## Table of band gap, formation energy and volume per atom for crystals that contain oxygen

For each of 15 crystals that contain oxygen, the table gives the band gap, formation energy and volume per atom as calculated with WC in SIESTA.

| crystal | band gap (eV) | formation energy (eV/atom) | volume per atom (Å³) |
|---|---|---|---|
| MgSiO3 (C2/m) | 4.31 | -2.7082 | 9.3 |
| TiZn2GeO6 (R3) | 2.60 | -2.1776 | 10.0 |
| KScRu2O6 (I-42m) | 0.00 | -1.7415 | 11.3 |
| Ba2TiSiO6 (Fm-3m) | 2.30 | -3.2123 | 11.7 |
| BaTiO3 (R3m) | 2.18 | -3.3895 | 12.8 |
| TiSnPb2O6 (P4/mmm) | 1.84 | -1.9258 | 13.0 |
| ScBiO3 (R-3c) | 1.95 | -2.4491 | 13.0 |
| WO3 (P4/ncc) | 0.92 | -2.2393 | 13.5 |
| CrW2MoO12 (Pmm2) | 0.91 | -1.9965 | 13.7 |
| KLaSn2O6 (P4/mmm) | 0.92 | -2.1886 | 13.8 |
| HfPbO3 (Amm2) | 2.52 | -2.7006 | 14.1 |
| Ba2YTaO6 (C2/m) | 3.46 | -3.3988 | 14.9 |
| Sr2TaBiO6 (Pmm2) | 1.72 | -2.6309 | 16.6 |
| Hf6O (P-31m) | 0.00 | -0.8548 | 19.0 |
| Na7AgO4 (R-3m) | 1.00 | -0.9892 | 20.1 |

Of the crystals in the table, Hf6O has the highest formation energy, at -0.8548 eV/atom, and Ba2YTaO6 has the lowest formation energy, at -3.3988 eV/atom. The band gap and the formation energy tend to move in opposite directions in this set.

TiZn2GeO6 does not follow this: its band gap is larger than that of Sr2TaBiO6 (2.60 eV against 1.72 eV), yet its formation energy is higher (-2.1776 eV/atom against -2.6309 eV/atom). Crystals that contain barium (3 of them) average -3.3335 eV/atom in formation energy, while the others average -2.0502 eV/atom. I note that some of these crystals exist only on paper, and the calculations do not tell whether they can be made.